### Longitudinal speed of sound, density and mean nearest-neighbour distance in crystals that contain tellurium, calculated values

The table lists the longitudinal speed of sound, density and mean nearest-neighbour distance of 12 crystals that contain tellurium, calculated with MACE-MPA-0 in MACE 0.3.16.

```
crystal           structure  longitudinal speed of sound (km/s)  density (g/cm³)  mean nearest-neighbour distance (Å)
Pd4Te7Se                 R3                                3.32            7.905                                2.736
Ge2Sn2TeSe3              Cm                                2.75            5.681                                2.778
Pd2TeSe3               P2_1                                3.52            7.394                                2.571
CsTe2Se6               R-3m                                2.31            4.413                                2.734
Mg3ZnTeS3              Amm2                                4.82            3.014                                2.466
Zn4TeO7               F-43m                                5.70            5.023                                1.956
MgHg2Te3               P3m1                                2.94            6.167                                2.851
MoTe3O12             P4/mmm                                7.54            4.984                                1.908
Zn6Cd6Te2SeS9          P31m                                4.06            4.663                                2.448
Zn12Te10SeS              P1                                3.77            5.291                                2.579
TiFeTe         half-Heusler                                5.81            7.832                                2.516
WMoTe2O12            P4/mmm                                7.73            5.354                                1.916
```

WMoTe2O12 has the highest longitudinal speed of sound in the table (7.73 km/s). The lowest belongs to CsTe2Se6 (2.31 km/s). The mean nearest-neighbour distance mostly falls as the longitudinal speed of sound rises across the table. MgHg2Te3 has a higher longitudinal speed of sound than CsTe2Se6 (2.94 km/s against 2.31 km/s). Its mean nearest-neighbour distance, at 2.851 Å, is nevertheless larger than the 2.734 Å of CsTe2Se6.

These calculations say nothing about whether every crystal listed can be made, and some are known only on paper.